# Defect formation energy and maximum shift of a host atom of fluorine interstitials in crystals that contain sulfur, calculated values

The following table gives defect formation energy and maximum shift of a host atom for 6 fluorine interstitials in crystals that contain sulfur. The values were obtained from PBE+D3(BJ) calculations performed with GPAW 26.7.0.

```
crystal    crystal structure                            defect  defect formation energy (eV)  max. shift of a host atom (Å)
W2Se3S                 P-6m2  F interstitial, cell of 37 atoms                           1.3                            0.2
Mo2TeSe2S               P3m1  F interstitial, cell of 25 atoms                           0.1                            0.4
WMoS4                  P-6m2  F interstitial, cell of 25 atoms                          −0.1                            0.2
TaWS4                  P-6m2  F interstitial, cell of 25 atoms                          −0.3                            0.6
SnSeS                   P3m1  F interstitial, cell of 25 atoms                          −1.4                            0.7
ZrSeS                   P3m1  F interstitial, cell of 28 atoms                          −1.7                            0.8
```

As a rule, though not without exception, the crystals with a higher defect formation energy show a smaller maximum shift of a host atom. The tendency does not hold for the F interstitial in Mo2TeSe2S and the F interstitial in WMoS4. Although the F interstitial in Mo2TeSe2S has a higher defect formation energy (0.1 eV, against −0.1 eV for the F interstitial in WMoS4), its maximum shift of a host atom of 0.4 Å is larger than the 0.2 Å of the F interstitial in WMoS4.

All defects are neutral, and their energies refer to atoms exchanged with the pure elements.